## Band gap, ionisation energy and surface energy in films that contain arsenic

The band gap, ionisation energy and surface energy of 9 films that contain arsenic were calculated with PBE, using VASP, and are collected in the table.

```
crystal             crystal structure    film  band gap (eV)  ionisation energy (eV)  surface energy (J/m²)
Al2AsP(11-20)                     R3m  11.9 Å            1.1                   5.476                   0.78
Al3Ga2AsP4(11-20)                 R3m   3.9 Å            2.0                   5.756                   0.61
Ga2AsP(100)                    Pmn2_1   5.9 Å            1.0                   5.467                   0.59
Ga6As5P(010)                       Cm  12.1 Å            1.0                   4.941                   0.57
Ga4SbAsP2(11-20)                  R3m   6.1 Å            0.3                   5.047                   0.56
Al3GaSb3As(11-20)                 R3m   4.3 Å            1.5                   5.157                   0.42
In5As4N(11-20)                    R3m   6.3 Å            0.5                   4.869                   0.39
InBBiAs(11-20)                    R3m   8.3 Å            0.4                   4.434                   0.33
GaIn4Sb3As2(11-20)                R3m   9.0 Å            0.7                   4.696                   0.30
```

With 0.78 J/m², Al2AsP(11-20) shows the highest surface energy of the crystals listed, whereas GaIn4Sb3As2(11-20) shows the lowest surface energy, 0.30 J/m². The data show a tendency for the surface energy to be higher in crystals whose ionisation energy is higher. The tendency does not hold for Al3GaSb3As(11-20) relative to Ga6As5P(010): with 5.157 eV against 4.941 eV, Al3GaSb3As(11-20) has the higher ionisation energy, but its surface energy of 0.42 J/m² is lower than that of Ga6As5P(010), 0.57 J/m². Averaged over the 5 crystals that contain phosphorus, the surface energy is 0.62 J/m². For the remaining crystals, the mean is 0.36 J/m².